**Density of states near the Fermi level, surface energy and work function of selected films with (100) faces that contain tungsten**

For 11 films with (100) faces that contain tungsten, the density of states near the Fermi level, surface energy and work function given below were computed with Quantum ESPRESSO 7.5 at the PBEsol level.

```json
[
  {"crystal": "WMoSi4(100)", "crystal structure": "C2/m", "film": "15.7 Å", "DOS within 0.2 eV of the Fermi level (states/eV per atom)": 0.3, "surface energy (J/m²)": 2.730, "work function (eV)": 4.52},
  {"crystal": "WO2(100)", "crystal structure": "rutile", "film": "7.4 Å", "DOS within 0.2 eV of the Fermi level (states/eV per atom)": 0.4, "surface energy (J/m²)": 1.861, "work function (eV)": 6.04},
  {"crystal": "WP(100)", "crystal structure": "I4_1md", "film": "4.8 Å", "DOS within 0.2 eV of the Fermi level (states/eV per atom)": 0.5, "surface energy (J/m²)": 2.640, "work function (eV)": 4.95},
  {"crystal": "W2MoSi6(100)", "crystal structure": "Fmmm", "film": "4.5 Å", "DOS within 0.2 eV of the Fermi level (states/eV per atom)": 0.6, "surface energy (J/m²)": 2.482, "work function (eV)": 4.60},
  {"crystal": "Ta2W2CN3(100)", "crystal structure": "Imm2", "film": "4.4 Å", "DOS within 0.2 eV of the Fermi level (states/eV per atom)": 0.7, "surface energy (J/m²)": 3.381, "work function (eV)": 4.30},
  {"crystal": "NbWMo(100)", "crystal structure": "Fmm2", "film": "7.9 Å", "DOS within 0.2 eV of the Fermi level (states/eV per atom)": 1.0, "surface energy (J/m²)": 3.619, "work function (eV)": 4.14},
  {"crystal": "PdPtW(100)", "crystal structure": "Imm2", "film": "4.1 Å", "DOS within 0.2 eV of the Fermi level (states/eV per atom)": 1.0, "surface energy (J/m²)": 2.774, "work function (eV)": 5.00},
  {"crystal": "WMo2(100)", "crystal structure": "Fmmm", "film": "7.8 Å", "DOS within 0.2 eV of the Fermi level (states/eV per atom)": 1.1, "surface energy (J/m²)": 3.873, "work function (eV)": 4.19},
  {"crystal": "Co2W2BAs(100)", "crystal structure": "Pmn2_1", "film": "3.4 Å", "DOS within 0.2 eV of the Fermi level (states/eV per atom)": 1.1, "surface energy (J/m²)": 2.715, "work function (eV)": 4.66},
  {"crystal": "Ti2W3(100)", "crystal structure": "C2/m", "film": "6.4 Å", "DOS within 0.2 eV of the Fermi level (states/eV per atom)": 1.2, "surface energy (J/m²)": 3.587, "work function (eV)": 4.45},
  {"crystal": "Ta2W(100)", "crystal structure": "Fmmm", "film": "6.4 Å", "DOS within 0.2 eV of the Fermi level (states/eV per atom)": 1.4, "surface energy (J/m²)": 3.594, "work function (eV)": 4.04}
]
```

Of all entries, WMo2(100) shows the highest surface energy, 3.873 J/m², whereas the surface energy of WO2(100), 1.861 J/m², is the lowest. The data indicate an inverse tendency: where the work function is larger, the surface energy is mostly lower. One departure from the trend concerns PdPtW(100) and W2MoSi6(100): the work function of PdPtW(100) is larger (5.00 eV versus 4.60 eV), yet its surface energy (2.774 J/m²) is higher than that of W2MoSi6(100) (2.482 J/m²). Likewise, WMo2(100) does not follow the trend when compared with Ta2W(100): its work function is larger (4.19 eV against 4.04 eV), whereas its surface energy, at 3.873 J/m², is higher than the 3.594 J/m² of Ta2W(100).